For 9 crystals that contain cobalt I have put together the degree of spin polarisation near the Fermi level, maximum atomic spin moment and density of states near the Fermi level below. None of these numbers are measured. They come from AM05 calculations run in VASP 6.6.1. Before these calculations, the structures were relaxed with PBEsol, which is a different method from the one used for the values here. Unlike the other columns, the mean atomic mass is simply worked out from the formula and is not a computed result.

| crystal | structure | degree of spin polarisation (%) | max. spin moment of an atom (μB) | mean atomic mass (u) | DOS within 0.2 eV of the Fermi level (states/eV per atom) |
|---|---|---|---|---|---|
| CoCu | CsCl type | 68.43 | 1.4 | 61 | 0.897 |
| Co3Ag3Sn2 | P4mm | 63.35 | 1.6 | 92 | 1.176 |
| CoCuAgSn | R3m | 60.50 | 1.4 | 87 | 0.934 |
| Fe4CoPt5 | P4/mmm | 45.37 | 2.8 | 126 | 0.778 |
| Fe4CoNi5 | P4/mmm | 42.75 | 2.5 | 58 | 0.746 |
| La2ZrCoO6 | P4/mmm | 20.84 | 0.4 | 52 | 0.177 |
| Ti4Co5Ni | P4/mmm | 14.02 | 0.3 | 54 | 1.169 |
| CoRu | Pm | 9.59 | 1.4 | 80 | 1.359 |
| Al5CoNi | R3m | 9.14 | 0.6 | 36 | 0.462 |

- The maximum atomic spin moment is largest for Fe4CoPt5 (2.8 μB) and smallest for Ti4Co5Ni (0.3 μB).
- As a rough guide, the crystals whose maximum atomic spin moment is larger are mostly also the ones whose mean atomic mass is higher.
- The tendency does not hold for Fe4CoNi5 and CoCuAgSn. Although Fe4CoNi5 has a larger maximum atomic spin moment (2.5 μB against 1.4 μB), its mean atomic mass (58 u) is lower than that of CoCuAgSn (87 u).